### Films with (100) faces: calculated ionisation energy, band gap and surface energy

Calculated with PBEsol in the unnamed plane-wave code, the ionisation energy, band gap and surface energy of 7 films with (100) faces are collected in the table below.

```
crystal,crystal structure,film,ionisation energy (eV),band gap (eV),surface energy (J/m²)
CaPbH4(100),Pmn2_1,7.2 Å,4.210,0.97,0.369
ZrO2(100),P4_2/nmc,7.2 Å,5.902,3.44,1.104
Ag3PSe4(100),Pmn2_1,7.8 Å,5.420,1.37,0.267
LiGeBO4(100),I-4,9.0 Å,7.193,3.41,1.511
LaTaSiGeO8(100),I-4m2,10.4 Å,6.935,2.59,0.627
CuSbS2(100),Pnma,6.0 Å,5.008,0.25,0.466
ZnCd2S3(100),C2,6.0 Å,5.965,1.92,0.483
```

At the top of the band gap range sits ZrO2(100) with 3.44 eV. At the bottom is CuSbS2(100) with 0.25 eV. Crystals with a larger band gap mostly have a higher surface energy as well, though not in every case. Against the tendency, Ag3PSe4(100) shows a larger band gap than CuSbS2(100) (1.37 eV vs. 0.25 eV), while its surface energy is lower (0.267 J/m² vs. 0.466 J/m²). For the 3 entries that contain oxygen, the mean band gap comes to 3.15 eV. For the rest it is 1.13 eV.